This section reports the Poisson's ratio and bulk modulus of 12 crystals of space group Pn-3m. The values were computed at the PBEsol level using VASP.

```
crystal   Poisson's ratio  bulk modulus (GPa)
Na3LiTe2            0.290                21.6
NaLi3Te2            0.270                25.0
NaLi3S2             0.271                38.1
Ca3MgGe2            0.289                39.3
KNa3O2              0.349                41.8
Cd3Sb2              0.449                43.5
Au2Se               0.486                66.1
NaLi3O2             0.401                70.9
Au2S                0.479                81.8
Al3GaAu2            0.345               110.8
Au2O                0.491               119.1
Cu2O                0.478               130.1
```

The bulk modulus and the Poisson's ratio tend to increase together. Al3GaAu2 and Cd3Sb2 run against this tendency. Al3GaAu2 has the higher bulk modulus (110.8 GPa against 43.5 GPa), yet its Poisson's ratio is lower (0.345 against 0.449). A mean bulk modulus of 39.5 GPa is found for the 5 crystals that contain sodium. The rest of the table gives a mean of 84.4 GPa.